All values in the table were calculated with PBEsol using Quantum ESPRESSO. They cover the maximum shift of a host atom and defect formation energy of 9 point defects in crystals that contain oxygen.

| crystal | crystal structure | defect | max. shift of a host atom (Å) | defect formation energy (eV) |
|---|---|---|---|---|
| TiNbPb2O6 | P4/mmm | O vacancy (next to 2 Nb), cell of 29 atoms | 0.189 | 5.2 |
| Ag3AsO4 | P-43n | Xe interstitial, cell of 33 atoms | 1.015 | 3.5 |
| RbNbO3 | Amm2 | Rb vacancy, cell of 29 atoms | 0.063 | 4.5 |
| Ti2O | CdI2 type | O interstitial, cell of 28 atoms | 0.092 | 1.4 |
| BaTiO3 | Amm2 | O vacancy (next to 2 Ti), cell of 29 atoms | 0.122 | 5.5 |
| Ti2CO | R-3m | C interstitial, cell of 29 atoms | 0.357 | 4.6 |
| Ga2CO | P3m1 | Ga vacancy (next to 1 C and 3 O), cell of 35 atoms | 0.962 | 0.0 |
| SiGeN2O | Cm | Ge-on-Si antisite, cell of 30 atoms | 0.176 | 2.8 |
| Zr3HfO8 | Amm2 | Zr vacancy (site 1 of 2), cell of 23 atoms | 0.303 | 16.5 |

The defect formation energy does not follow the maximum shift of a host atom in any clear way.